Listed below are 11 films with (010) faces with their work function and density of states near the Fermi level. All values were calculated with PBE in GPAW 26.7.0. All structures used here had first been relaxed with LDA.

```json
[
  {"crystal": "Zr2Ti3Si5(010)", "crystal structure": "–", "film": "10 Å, Zr at the surface", "work function (eV)": 3.234, "DOS within 0.2 eV of the Fermi level (states/eV per atom)": 0.66},
  {"crystal": "TiSi(010)", "crystal structure": "Cmmm", "film": "10.2 Å", "work function (eV)": 3.656, "DOS within 0.2 eV of the Fermi level (states/eV per atom)": 0.71},
  {"crystal": "KYAl8(010)", "crystal structure": "C2/m", "film": "8.6 Å", "work function (eV)": 3.806, "DOS within 0.2 eV of the Fermi level (states/eV per atom)": 0.41},
  {"crystal": "Al5Cu2(010)", "crystal structure": "P-1", "film": "11.3 Å", "work function (eV)": 4.210, "DOS within 0.2 eV of the Fermi level (states/eV per atom)": 0.34},
  {"crystal": "Ti3Mo2Si5(010)", "crystal structure": "–", "film": "10 Å, Mo at the surface", "work function (eV)": 4.240, "DOS within 0.2 eV of the Fermi level (states/eV per atom)": 0.89},
  {"crystal": "W2MoSi5Ge(010)", "crystal structure": "Fmm2", "film": "20.4 Å", "work function (eV)": 4.316, "DOS within 0.2 eV of the Fermi level (states/eV per atom)": 0.33},
  {"crystal": "TiTaAl4(010)", "crystal structure": "Amm2", "film": "7.7 Å", "work function (eV)": 4.342, "DOS within 0.2 eV of the Fermi level (states/eV per atom)": 0.49},
  {"crystal": "Ti2Si3Ge(010)", "crystal structure": "–", "film": "8 Å, Ge at the surface", "work function (eV)": 4.489, "DOS within 0.2 eV of the Fermi level (states/eV per atom)": 0.55},
  {"crystal": "TiTaW2(010)", "crystal structure": "Cmm2", "film": "9.0 Å", "work function (eV)": 4.725, "DOS within 0.2 eV of the Fermi level (states/eV per atom)": 1.20},
  {"crystal": "PtIrGe2(010)", "crystal structure": "Pmn2_1", "film": "11.0 Å", "work function (eV)": 4.803, "DOS within 0.2 eV of the Fermi level (states/eV per atom)": 0.49},
  {"crystal": "WP2(010)", "crystal structure": "Cmc2_1", "film": "22.2 Å", "work function (eV)": 4.893, "DOS within 0.2 eV of the Fermi level (states/eV per atom)": 0.28}
]
```

No clear tendency is found when the density of states near the Fermi level is compared with the work function in this set. A clear difference in density of states near the Fermi level (0.34 states/eV per atom against 0.89 states/eV per atom) is found between Al5Cu2(010) and Ti3Mo2Si5(010), even though their work functions (4.210 eV and 4.240 eV) are close.